Table of volume per atom and density for crystals of two elements

Calculations with PBE in the unnamed plane-wave code provided the volume per atom and density of the 13 crystals of two elements in the table.

```
crystal	volume per atom (Å³)	density (g/cm³)
Ta5N (P4/nmm)	15.77	16.1
LiHg2 (cubic Laves)	24.77	9.1
PbF (R-3m)	20.65	9.1
SiSn2 (P6/mmm)	24.29	6.0
MnO (rock salt)	10.93	5.4
TiN (rock salt)	9.58	5.4
SrTe (P4mm)	34.16	5.2
Ga3O4 (R-3m)	12.92	5.0
ZnH2 (CdI2 type)	11.62	3.2
Ca3Si (Cu3Au type)	28.20	2.2
Ca2O (P4_2/mcm)	31.28	1.7
Li2Sc (antifluorite)	26.96	1.2
BeH8 (F-43m)	4.88	0.6
```

Within this table, the volume per atom cannot be inferred from the density. The two show no clear trend. Density is obtained as the mean atomic mass over the volume per atom. For masses in u and volumes in Å³, the quotient is multiplied by 1.6605 to convert to g/cm³.